What follows is a table of 13 crystals that contain oxygen together with their mean nearest-neighbour distance and effective electron mass, each value calculated with PBEsol in GPAW.

```
crystal	mean nearest-neighbour distance (Å)	electron mass (mₑ)
HfGeO4 (P2/c)	1.923	0.6
BaSrTi2O6 (Pmma)	2.122	0.6
ZrTiO4 (Pmma)	1.982	0.7
LaScTa2O8 (P2)	1.979	2.3
SnO2 (Fddd)	1.923	0.4
Si2GeSnO8 (P2/m)	1.829	0.3
Ca3AsPO8 (R3m)	1.779	0.5
HfSi2GeO8 (Pm)	1.844	0.6
Ti2GeSnO8 (Cmm2)	1.934	1.4
Hf3SiO8 (Immm)	1.918	0.8
In2Si2O7 (C2/m)	1.730	0.3
GeSn3O8 (P2/m)	1.991	0.2
KNbO3 (P4mm)	2.083	0.4
```

The largest mean nearest-neighbour distance in this set belongs to BaSrTi2O6 (2.122 Å), and the smallest mean nearest-neighbour distance belongs to In2Si2O7 (1.730 Å). Within this set of crystals, the mean nearest-neighbour distance does not depend on the effective electron mass in any evident manner.